# Computed minimum direct gaps for a set of crystals that contain selenium

This entry collects the minimum direct gaps of 11 crystals that contain selenium. The values are results of PBE0@PBE calculations performed with GPAW. All structures used here were first relaxed with PBE+D3(BJ). The column of mean atomic mass is derived from the chemical formulae rather than from the calculations.

| crystal | structure | mean atomic mass (u) | minimum direct gap (eV) |
|---|---|---|---|
| GaIn3Se4 | Pm | 91.26 | 1.606 |
| Y2Bi2Te3Se3 | Cm | 121.55 | 1.934 |
| CdSbSe3 | C2/m | 94.22 | 2.035 |
| Sb4Se3S3 | Pmc2_1 | 82.01 | 2.046 |
| Sn2Se3S | Cm | 84.40 | 2.107 |
| WSeS | P3m1 | 98.29 | 2.176 |
| W2Se3S | Pmn2_1 | 106.11 | 2.287 |
| WSeS | P-3m1 | 98.29 | 2.910 |
| HfSe2 | CdI2 type | 112.14 | 2.927 |
| BiSeCl | Pnma | 107.80 | 3.073 |
| Y2Se3 | R-3m | 82.95 | 3.744 |

For the crystals listed, knowledge of the minimum direct gap gives little indication of the mean atomic mass. The minimum direct gap ranges from 1.606 eV for GaIn3Se4 to 3.744 eV for Y2Se3.